Calculations with r2SCAN in the unnamed code supplied the mean nearest-neighbour distance, work function, density of states near the Fermi level and surface energy shown here for 7 films that contain oxygen.

\begin{tabular}{lrrrrrr}
\hline
crystal & crystal structure & film & mean nearest-neighbour distance (Å) & work function (eV) & DOS within 0.2 eV of the Fermi level (states/eV per atom) & surface energy (J/m²) \\
\hline
ZrO(10-10) & P-62m & 7.6 Å & 2.184 & 3.5 & 0.534 & 2.427 \\
Ca2CuO3(100) & Immm & 4.8 Å & 1.986 & 3.6 & 0.304 & 1.823 \\
LiOsO3(11-20) & R-3c & 7.6 Å & 1.856 & 5.2 & 0.367 & 1.456 \\
LiTiO2(100) & I4\_1/amd & 8.1 Å & 1.977 & 1.9 & 0.247 & 1.123 \\
VO2(101) & P4\_2/mnm & 7.2 Å & 1.754 & 5.1 & 0.214 & 1.053 \\
TaMoO4(100) & Cmmm & 13.9 Å & 1.968 & 4.3 & 0.462 & 0.919 \\
Ba2IrO4(001) & I4/mmm & 19.6 Å & 2.220 & 2.0 & 0.498 & 0.477 \\
\hline
\end{tabular}

Values of work function range from 1.9 eV for LiTiO2(100) up to 5.2 eV for LiOsO3(11-20). Mean nearest-neighbour distance and work function tend to move in opposite directions here: where the mean nearest-neighbour distance is larger, the work function is usually smaller. Consider ZrO(10-10) and LiTiO2(100). Although the mean nearest-neighbour distance of ZrO(10-10) is larger (2.184 Å against 1.977 Å), its work function is larger: 3.5 eV against 1.9 eV.